Ionisation energy, minimum direct gap and electron affinity of films with (110) faces

This entry collects ionisation energy, minimum direct gap and electron affinity of 12 films with (110) faces. We calculated everything with PBE, using PySCF. All geometries had been relaxed with LDA before this step.

| crystal | crystal structure | film | ionisation energy (eV) | minimum direct gap (eV) | electron affinity (eV) |
|---|---|---|---|---|---|
| In5Bi2Sb3(110) | – | 11 Å, Bi at the surface | 4.09 | 0.59 | 3.569 |
| InSb(110) | – | 11 Å, Sb at the surface | 4.44 | 0.73 | 3.861 |
| In5Sb3As2(110) | – | 11 Å, As at the surface | 4.49 | 0.54 | 3.953 |
| PbSe(110) | rock salt | 4.4 Å | 4.66 | 1.72 | 3.178 |
| In5Sb3P2(110) | – | 11 Å, P at the surface | 4.71 | 0.39 | 4.323 |
| InAs(110) | zinc blende | 8.5 Å | 4.77 | 0.94 | 3.825 |
| CsCl(110) | – | 8 Å, Cs at the surface | 5.35 | 4.55 | 0.804 |
| AgInTe2(110) | I-42d | 4.5 Å | 5.38 | 1.66 | 3.759 |
| CsRb2Cl3(110) | – | 8 Å, Rb at the surface | 5.58 | 4.31 | 1.276 |
| SnS2(110) | I-42d | 7.6 Å | 6.05 | 1.32 | 4.726 |
| CsTl2Cl3(110) | – | 8 Å, Tl at the surface | 6.07 | 2.71 | 3.762 |
| CsAg2Cl3(110) | – | 8 Å, Ag at the surface | 6.98 | 0.65 | 6.394 |

There is a general tendency for a larger minimum direct gap to come with a smaller electron affinity. Compare SnS2(110) with In5Bi2Sb3(110): minimum direct gap is 1.32 eV and 0.59 eV, electron affinity is 4.726 eV and 3.569 eV. So SnS2(110) has the larger minimum direct gap but the larger electron affinity. The minimum direct gap of CsCl(110) is largest in the table at 4.55 eV, while that of In5Sb3P2(110) is smallest at 0.39 eV.